# Volume per atom, elastic constant C44 and Debye temperature for a set of crystals that contain palladium

The table below lists the volume per atom, elastic constant C44 and Debye temperature of 14 crystals that contain palladium, calculated with PBE in VASP 6.6.1.

| crystal | structure | volume per atom (Å³) | C44 (GPa) | elastic Debye temperature (K) |
|---|---|---|---|---|
| Co3PdSi4 | R3 | 11.7 | 77.55 | 505.16 |
| AlPd | CsCl type | 14.6 | 79.82 | 356.08 |
| BaLiPdH3 | P6_3/mmc | 15.0 | 8.25 | 254.46 |
| LiPd3 | Cu3Au type | 14.6 | 61.21 | 288.42 |
| PdO | P4_2/mmc | 12.9 | 27.77 | 303.50 |
| ZrTiPd2Sn2 | P-4m2 | 20.9 | 57.73 | 310.06 |
| PdS | P4_2/m | 17.6 | 25.27 | 287.16 |
| Pd3Ru | Cu3Au type | 14.9 | 115.88 | 364.91 |
| CoPdSi | half-Heusler | 13.9 | 43.51 | 384.96 |
| LiIn2Pd | Heusler | 18.3 | 47.00 | 231.59 |
| AlInPd | half-Heusler | 20.1 | 23.84 | 228.91 |
| Ni2Pd | CdI2 type | 12.6 | 70.79 | 397.87 |
| MnPd3 | Cu3Au type | 15.1 | 84.89 | 319.48 |
| Be5Pd | F-43m | 9.0 | 121.19 | 824.46 |

The highest elastic constant C44 in the table belongs to Be5Pd, at 121.19 GPa, while the lowest is that of BaLiPdH3, at 8.25 GPa. In most cases, a higher elastic constant C44 is accompanied by a higher Debye temperature. LiPd3 departs from this tendency: its elastic constant C44 is higher than that of CoPdSi (61.21 GPa against 43.51 GPa), yet its Debye temperature is lower (288.42 K against 384.96 K). The same irregularity appears for Pd3Ru relative to Co3PdSi4. Here Pd3Ru has the higher elastic constant C44 of the two, with 115.88 GPa against 77.55 GPa, and yet its Debye temperature is lower, amounting to 364.91 K as against 505.16 K for Co3PdSi4.